### Films that contain antimony: ionisation energy, minimum direct gap and electron affinity

Below are 9 films that contain antimony. For each one the table gives the ionisation energy, minimum direct gap and electron affinity, as calculated with PBE in GPAW 26.7.0. The structures used here had been relaxed beforehand with a different method, PBEsol.

| crystal | crystal structure | film | ionisation energy (eV) | minimum direct gap (eV) | electron affinity (eV) |
|---|---|---|---|---|---|
| GaSb(110) | zinc blende | 8.6 Å | 4.37 | 1.1 | 3.75 |
| Bi3SbTe3Se3(010) | Cm | 4.2 Å | 4.54 | 1.4 | 3.20 |
| Ca2SbCl(11-20) | P3m1 | 9.2 Å | 4.02 | 1.3 | 2.70 |
| LiSnSb(100) | Cmc2_1 | 6.4 Å | 3.77 | 0.5 | 3.46 |
| NaSnSb(10-10) | P6_3mc | 3.7 Å | 4.51 | 0.8 | 3.94 |
| Al3SbAs2(100) | Imm2 | 10.3 Å | 5.15 | 0.9 | 4.48 |
| Sb2Te2Se(010) | C2/m | 6.3 Å | 4.37 | 0.3 | 4.07 |
| K2HfSb2S6(10-10) | P-3 | 11.7 Å | 3.92 | 1.5 | 2.40 |
| In3Sb2P(11-20) | P3m1 | 4.5 Å | 4.82 | 1.6 | 3.44 |

Crystals with a larger minimum direct gap tend to have a smaller electron affinity, though there are exceptions. Counterexample: Al3SbAs2(100), minimum direct gap 0.9 eV, electron affinity 4.48 eV, against LiSnSb(100), minimum direct gap 0.5 eV, electron affinity 3.46 eV. The minimum direct gap is larger for Al3SbAs2(100), the electron affinity larger. In3Sb2P(11-20) and Ca2SbCl(11-20) are another exception: In3Sb2P(11-20) has the larger minimum direct gap (1.6 eV against 1.3 eV), yet its electron affinity is larger (3.44 eV against 2.70 eV). The largest minimum direct gap in the table belongs to In3Sb2P(11-20) (1.6 eV). The smallest minimum direct gap belongs to Sb2Te2Se(010) (0.3 eV).